This table contains calculated substitution energy and distance to the site's neighbours for 11 phosphorus-doped crystals that contain sulfur. Method: PBE+D3(BJ). Code: GPAW 26.7.0.

```
crystal    crystal structure                                                               defect  substitution energy (eV)  mean distance to neighbours (Å)
HfSeS                   P3m1                                            P-doped, cell of 27 atoms                     2.105                            2.545
In4TeSe2S               P3m1                                            P-doped, cell of 32 atoms                     1.604                            2.544
Ta3NbS8                 Pmm2                                            P-doped, cell of 24 atoms                     1.883                            2.472
WMoTe2S2                P3m1                                            P-doped, cell of 36 atoms                    -0.076                            2.447
WSeS                   P-6m2                                            P-doped, cell of 24 atoms                     1.257                            2.432
NbWTeS3                 P3m1                                            P-doped, cell of 24 atoms                     1.733                            2.420
MoS2                P6_3/mmc    P-doped, +1% biaxial strain in the (0001) plane, cell of 24 atoms                     1.697                            2.415
Mo2SeS3                 P3m1                                            P-doped, cell of 24 atoms                     1.628                            2.410
WMoSeS3                   Pm                                            P-doped, cell of 24 atoms                     1.269                            2.409
Al4TeSeS2               P3m1  P-doped, +1.5% biaxial strain in the (0001) plane, cell of 32 atoms                     1.851                            2.348
Al4TeSe2S               P3m1                                            P-doped, cell of 32 atoms                     1.531                            2.331
```

- No clear relation between distance to the site's neighbours and substitution energy appears in this table.
- Averaged over the 4 crystals that contain tungsten, the substitution energy is 1.046 eV. The average over the others is 1.757 eV.
- P-doped HfSeS has the highest substitution energy in the table, 2.105 eV. The lowest is that of P-doped WMoTe2S2, -0.076 eV.

The defect energies given are for neutral defects, with atoms exchanged with the pure elements.